The table lists 10 films with (110) faces with their work function and density of states near the Fermi level, calculated with rev-vdW-DF2 in VASP. Geometries: relaxed earlier with PBEsol.

| crystal | crystal structure | film | work function (eV) | DOS within 0.2 eV of the Fermi level (states/eV per atom) |
|---|---|---|---|---|
| RaBa2(110) | – | 11 Å, Ba at the surface | 2.6 | 1.188 |
| Ac(110) | – | 10 Å, Ac at the surface | 3.0 | 1.772 |
| Li2AgGe(110) | Heusler | 8.7 Å | 3.6 | 0.381 |
| HfCo(110) | CsCl type | 11.0 Å | 4.2 | 0.789 |
| FeRh2(110) | – | 8 Å, Fe at the surface | 4.4 | 1.343 |
| TiRh2W(110) | P4/mmm | 5.9 Å | 4.6 | 0.975 |
| Al2Cu(110) | antifluorite | 6.1 Å | 4.6 | 0.439 |
| V2MnCo(110) | P4/mmm | 8.1 Å | 4.8 | 0.947 |
| CuRh2(110) | – | 8 Å, Cu at the surface | 5.0 | 1.418 |
| Ni2Ir7Ru5Si14(110) | – | 15 Å, Ni at the surface | 5.1 | 0.518 |

Density of states near the Fermi level: maximum for Ac(110) (1.772 states/eV per atom), minimum for Li2AgGe(110) (0.381 states/eV per atom). No tendency linking the work function to the density of states near the Fermi level can be made out from these values.